Films that contain barium: mean nearest-neighbour distance and surface energy

The table lists the mean nearest-neighbour distance and surface energy of 8 films that contain barium, calculated with PET-OMat-S in UPET 0.3.1.

```
crystal          crystal structure    film  mean nearest-neighbour distance (Å)  surface energy (J/m²)
BaZn2Ga2(100)               P4/nmm   9.0 Å                                 2.80                   0.62
BaAu2Sn2(100)               P4/nmm   9.5 Å                                 2.92                   0.53
BaSn(100)                     Cmcm  10.7 Å                                 3.27                   0.52
BaZrS3(100)                   Pnma  10.8 Å                                 2.61                   0.47
Ba2TiMnSb4(100)              I-4m2   8.9 Å                                 2.95                   0.46
BaSe(001)                rock salt  13.1 Å                                 3.28                   0.29
Ba2ScAsC(11-20)              P-6m2   6.3 Å                                 2.73                   0.21
Ba3NaN(11-20)             P6_3/mmc   8.3 Å                                 3.01                   0.10
```

Of the crystals listed, BaSe(001) has the largest mean nearest-neighbour distance, at 3.28 Å, and BaZrS3(100) the smallest, at 2.61 Å. The mean nearest-neighbour distance does not follow the surface energy in any clear way here.